Crystals that contain aluminium: minimum direct gaps

The table lists the minimum direct gaps of 10 crystals that contain aluminium, calculated with vdW-DF-cx in Quantum ESPRESSO. All structures used here had previously been relaxed with PBEsol. The mean atomic mass depends only on the formula and is therefore not a calculated result.

| crystal | minimum direct gap (eV) | mean atomic mass (u) |
|---|---|---|
| Al3Ga3In2N8 (Pm) | 1.421 | 39.49 |
| K2LaAlTe4 (C2/m) | 0.448 | 94.31 |
| Al2InSbAs2 (Imm2) | 0.572 | 73.40 |
| Sc2AlInN4 (Cm) | 1.597 | 35.97 |
| YSc2AlN4 (Cm) | 1.305 | 32.73 |
| Al2GaSbAs2 (Imm2) | 1.062 | 65.88 |
| AlIn3SbP3 (Pmm2) | 0.441 | 73.27 |
| AlGaCu2S4 (I-4) | 1.229 | 44.00 |
| Al2GaBN4 (Pmm2) | 3.006 | 23.82 |
| AlAsO4 (P3_121) | 4.185 | 27.65 |

The minimum direct gap is largest for AlAsO4 (4.185 eV) and smallest for AlIn3SbP3 (0.441 eV). For most crystals in the table, a larger minimum direct gap corresponds to a lower mean atomic mass. Al3Ga3In2N8 has a larger minimum direct gap than YSc2AlN4 (1.421 eV against 1.305 eV), but its mean atomic mass is higher (39.49 u against 32.73 u). Averaged over the 3 crystals that contain antimony, the minimum direct gap is 0.692 eV, compared with 1.884 eV for the remaining crystals. These results do not indicate whether every listed crystal can be made. Some of the crystals exist only on paper.